### Crystals that contain scandium compared by formation energy and band gap

We calculated the formation energy and band gap for 14 crystals that contain scandium, using PBEsol in GPAW, and collected the results in the table that follows. Unlike the other columns, the mean atomic mass follows from the formula alone.

| crystal | structure | formation energy (eV/atom) | band gap (eV) | mean atomic mass (u) |
|---|---|---|---|---|
| Cs6YSc2As3Se3 | P-62m | -0.632 | 0.000 | 96 |
| Lu2Mg3Sc | P-3m1 | -0.021 | 0.000 | 78 |
| ScInAg2S4 | I-4 | -0.771 | 1.431 | 63 |
| LuSc2BiO6 | P4/mmm | -2.548 | 1.667 | 57 |
| YSc3In4N8 | P3m1 | -0.854 | 0.999 | 50 |
| ScIn3O6 | R32 | -2.114 | 2.170 | 49 |
| La2ScAlO6 | I4/m | -3.470 | 3.462 | 45 |
| ScTaGe2O8 | I-4m2 | -2.405 | 3.772 | 42 |
| Sc2TaNbO8 | Pnc2 | -3.132 | 2.943 | 41 |
| ScAlInN3 | C2/m | -0.965 | 1.892 | 38 |
| Sc2AlInN4 | P2/m | -1.233 | 0.887 | 36 |
| MgSc | R-3m | 0.025 | 0.000 | 35 |
| Sc6TiAlN8 | Fm-3m | -1.896 | 0.000 | 29 |
| ScAlFe2O6 | R3 | -2.264 | 0.698 | 28 |

If you sort by band gap, the formation energies tend to drop as you go, so a larger band gap mostly goes with a lower formation energy. The tendency does not hold for every pair. ScInAg2S4 has the larger band gap (1.431 eV against 0.000 eV for Sc6TiAlN8), yet its formation energy of -0.771 eV/atom is higher than that of Sc6TiAlN8, at -1.896 eV/atom.

MgSc comes out with the highest formation energy in the table, 0.025 eV/atom, while La2ScAlO6 has the lowest, -3.470 eV/atom. Averaged over the 6 crystals that contain oxygen, the formation energy is -2.655 eV/atom. For the remaining ones it is -0.793 eV/atom.

Keep in mind that PBEsol usually gives band gaps smaller than those measured.